## The density of states near the Fermi level and surface energy of films with (11-20) faces that contain carbon as calculated

The table below lists 18 films with (11-20) faces that contain carbon together with their density of states near the Fermi level and surface energy, all of which were calculated with PBEsol in Quantum ESPRESSO.

\begin{tabular}{lrrrr}
\hline
crystal & crystal structure & film & DOS within 0.2 eV of the Fermi level (states/eV per atom) & surface energy (J/m²) \\
\hline
HfTiC(11-20) & R3m & 4.8 Å & 1.06 & 2.995 \\
Y2C(11-20) & R-3m & 8.9 Å & 0.98 & 1.417 \\
Zr2AlC(11-20) & P6\_3/mmc & 8.2 Å & 0.74 & 2.161 \\
TiAlMoC(11-20) & P-3m1 & 7.6 Å & 0.68 & 2.793 \\
Nb4C3(11-20) & R-3m & 6.2 Å & 0.64 & 3.473 \\
Ta2GaC(11-20) & P6\_3/mmc & 7.7 Å & 0.62 & 2.937 \\
TaC(11-20) & WC type & 10.6 Å & 0.61 & 2.874 \\
CrMoCN(11-20) & P3m1 & 4.2 Å & 0.60 & 2.932 \\
V2AlC(11-20) & P6\_3/mmc & 4.3 Å & 0.51 & 3.012 \\
ScNbC2(11-20) & R-3m & 4.8 Å & 0.49 & 3.419 \\
HfTiCN(11-20) & R-3m & 6.3 Å & 0.46 & 3.380 \\
Zr2SeC(11-20) & R-3m & 5.2 Å & 0.45 & 2.022 \\
TaNbCN(11-20) & R-3m & 7.8 Å & 0.43 & 3.048 \\
ScBC(11-20) & P6\_3/mmc & 8.7 Å & 0.39 & 2.567 \\
ZrNbC2(11-20) & R-3m & 8.0 Å & 0.29 & 3.374 \\
Si3C(11-20) & R3m & 8.2 Å & 0.29 & 1.042 \\
Si2GeC(11-20) & R3m & 8.8 Å & 0.27 & 1.179 \\
Si4C(11-20) & R3m & 7.0 Å & 0.18 & 0.983 \\
\hline
\end{tabular}

The density of states near the Fermi level does not appear to follow the surface energy in any clear way for these crystals.